## Point defects in crystals that contain hafnium: distance to the site's neighbours and change in volume per atom

Here 8 point defects in crystals that contain hafnium appear with their distance to the site's neighbours and change in volume per atom, each computed with PET-OMat-S using UPET.

| crystal | crystal structure | defect | mean distance to neighbours (Å) | change in volume (%) |
|---|---|---|---|---|
| Ba3Hf2SnO9 | P4/mmm | 5.56% N | 2.1187 | 0.63 |
| HfO2 | Pca2_1 | Zr-doped, cell of 24 atoms | 2.1730 | 0.38 |
| HfTi2N3 | I4/mmm | 25% Zr | 2.2295 | 4.21 |
| ZrHf4N5 | Immm | 20% O | 2.3077 | 0.10 |
| Hf3N4 | I-43d | 4.17% Mn | 2.3177 | −0.09 |
| Zr2HfN3 | P-3m1 | 8.33% Nb | 2.3319 | −0.49 |
| Hf5Co4Ni | P4/mmm | 20% Sc | 2.7772 | −0.24 |
| Hf5Ga3 | P6_3/mcm | 5% Nb | 3.2191 | −0.62 |

Crystals with a larger change in volume per atom mostly have a smaller distance to the site's neighbours. HfTi2N3 with 25% Zr and Ba3Hf2SnO9 with 5.56% N go against this tendency: HfTi2N3 with 25% Zr has the larger change in volume per atom (4.21 % against 0.63 %), yet its distance to the site's neighbours is larger (2.2295 Å against 2.1187 Å). Hf5Ga3 with 5% Nb has the largest distance to the site's neighbours in the table, 3.2191 Å, and Ba3Hf2SnO9 with 5.56% N the smallest, 2.1187 Å.